# Computed surface energy, electron affinity, ionisation energy and mean nearest-neighbour distance across films that contain arsenic

Using GPAW with PBEsol, the surface energy, electron affinity, ionisation energy and mean nearest-neighbour distance were calculated for 12 films that contain arsenic, and the table below gives the values.

```
crystal            crystal structure    film  surface energy (J/m²)  electron affinity (eV)  ionisation energy (eV)  mean nearest-neighbour distance (Å)
CdSnAs2(110)                   I-42d   4.3 Å                   0.47                   4.230                     5.3                               2.5567
SrCd2As2(0001)                 P-3m1  14.7 Å                   0.52                   4.001                     4.2                               2.7558
AlGa2As3(010)                 Cmc2_1   3.5 Å                   0.55                   3.491                     5.4                               2.4185
AlInSbAs(11-20)                 P3m1   6.5 Å                   0.56                   4.436                     5.1                               2.5413
AlGaInAs3(010)                    Cm   4.1 Å                   0.56                   3.705                     5.3                               2.4428
In3SbAsP(100)                   Imm2   6.5 Å                   0.57                   4.619                     4.7                               2.6238
Ga2InSbAs2(11-20)               P3m1   6.3 Å                   0.59                   4.697                     4.8                               2.5219
AlIn2AsP2(11-20)                P3m1   8.2 Å                   0.65                   4.080                     5.3                               2.4553
In2AsP(11-20)                    R3m   6.3 Å                   0.65                   4.636                     5.1                               2.5543
Ca3In2As4(001)                  Pnnm   8.7 Å                   0.84                   3.664                     4.1                               2.7268
Al2AsP(11-20)                   P3m1   5.9 Å                   0.86                   4.552                     5.6                               2.3652
Al3As2P(100)                   I-4m2   9.9 Å                   0.87                   4.713                     5.4                               2.3987
```

Where the ionisation energy is higher, the mean nearest-neighbour distance is mostly smaller. Against this trend, CdSnAs2(110) has a higher ionisation energy than Ga2InSbAs2(11-20) (5.3 eV and 4.8 eV), but a mean nearest-neighbour distance that is larger, 2.5567 Å as opposed to 2.5219 Å.